### Calculation record: density of states near the Fermi level, defect formation energy, outward shift of the neighbours and maximum shift of a host atom of point defects in crystals that contain cobalt

Listed below are 8 point defects in crystals that contain cobalt with their density of states near the Fermi level, defect formation energy, outward shift of the neighbours and maximum shift of a host atom, calculated in the unnamed plane-wave code at the r2SCAN level.

\begin{tabular}{lrrrrrr}
\hline
crystal & crystal structure & defect & DOS within 0.4 eV of the Fermi level (states/eV per atom) & defect formation energy (eV) & mean outward shift of neighbours (Å) & max. shift of a host atom (Å) \\
\hline
Co2NiSi6 & Immm & Si-on-Co antisite, cell of 36 atoms & 0.21 & 3.3 & 0.130 & 0.1 \\
GaFe3Co4 & P4/mmm & Ga-on-Co antisite, cell of 32 atoms & 0.28 & 0.9 & 0.024 & 0.1 \\
Al6Co3NiRu2 & Pmmm & Al-on-Co antisite (site 1 of 2), cell of 24 atoms & 0.29 & 0.8 & 0.127 & 0.1 \\
ThCoSi3 & I4mm & Th-on-Co antisite, cell of 25 atoms & 0.51 & 7.4 & 0.339 & 1.0 \\
HfCoNiSi2 & C2/m & Hf vacancy, cell of 29 atoms & 0.57 & 3.8 & -0.002 & 0.1 \\
FeCo8Ni3 & P-31m & Ni-on-Co antisite (next to 8 Co, 1 Fe and 3 Ni), cell of 36 atoms & 0.81 & 0.1 & -0.006 & 0.0 \\
Ta4Co3 & P6/mmm & Ta vacancy (15-fold site), cell of 27 atoms & 0.95 & 3.6 & 0.021 & 0.1 \\
CeCo2Si2 & I4/mmm & Co-on-Ce antisite, cell of 25 atoms & 0.98 & 4.1 & -0.005 & 0.1 \\
\hline
\end{tabular}

Crystals with a higher density of states near the Fermi level tend to have a smaller outward shift of the neighbours. Compared with the Ga-on-Co antisite in GaFe3Co4, the Th-on-Co antisite in ThCoSi3 has a higher density of states near the Fermi level (0.51 states/eV per atom against 0.28 states/eV per atom) but an outward shift of the neighbours that is larger (0.339 Å against 0.024 Å). This pair runs against the tendency. Only neutral defects are considered. Atoms removed or added are exchanged with the pure elements.